**Calculated minimum direct gap, volume per atom, density and effective electron mass of crystals that contain lead**

This section reports calculated minimum direct gap, volume per atom, density and effective electron mass for 17 crystals that contain lead. All values were obtained with r2SCAN as implemented in GPAW 26.7.0.

| crystal | structure | minimum direct gap (eV) | volume per atom (Å³) | density (g/cm³) | electron mass (mₑ) |
|---|---|---|---|---|---|
| RbPbBr3 | cubic perovskite | 2.0 | 41.575 | 4.3 | 0.22 |
| HfPbSO2 | P4/mmm | 1.8 | 17.446 | 8.6 | 0.19 |
| SrSn2PbO6 | Fm-3m | 2.4 | 13.395 | 7.8 | 0.25 |
| TlPbI2Br | Pmmm | 1.8 | 42.960 | 5.8 | 0.61 |
| CdPbSe2 | P3m1 | 1.9 | 33.561 | 5.9 | 0.37 |
| CsPbF3 | cubic perovskite | 3.1 | 22.592 | 5.8 | 0.43 |
| HfSnPb2O6 | P4/mmm | 3.0 | 13.807 | 9.7 | 0.30 |
| HgPbS2 | P3m1 | 1.2 | 30.560 | 6.4 | 0.22 |
| MgPb2Se3 | P-3m1 | 0.9 | 26.433 | 7.1 | 0.25 |
| MgWPb2O6 | Fm-3m | 3.1 | 12.661 | 9.4 | 1.01 |
| CdPbTe2 | I4/mcm | 0.6 | 30.353 | 7.9 | 0.21 |
| BePbS2 | P3m1 | 1.3 | 22.871 | 5.1 | 0.54 |
| SnPbO3 | P4mm | 3.1 | 13.646 | 9.1 | 0.28 |
| Cs2CdPbBr6 | P4/mmm | 2.4 | 38.081 | 4.6 | 0.32 |
| CdPbSe2 | P6_3mc | 1.6 | 30.405 | 6.5 | 0.29 |
| CsPbBr3 | cubic perovskite | 2.0 | 41.934 | 4.6 | 0.22 |
| HfPbO3 | cubic perovskite | 2.9 | 14.129 | 10.2 | 0.29 |

At the two ends of the range in volume per atom are MgWPb2O6, with 12.661 Å³, and TlPbI2Br, with 42.960 Å³. Crystals with a larger volume per atom tend to have a lower density, although the relation is not strict. One departure from the trend concerns HgPbS2 and BePbS2. With a volume per atom of 30.560 Å³, HgPbS2 lies above BePbS2 at 22.871 Å³, but its density, 6.4 g/cm³, is higher than that of BePbS2, 5.1 g/cm³. Density is the mean atomic mass divided by the volume per atom. For HgPbS2 the mean atomic mass is 117.98 u, against 70.08 u for BePbS2, and this difference outweighs the larger volume per atom of HgPbS2. Averaged over the 4 crystals that contain bromine, the volume per atom is 41.138 Å³. For the others, the average is 21.681 Å³.

Calculations of this kind do not establish whether all of these crystals can be synthesised, and some of them exist only on paper.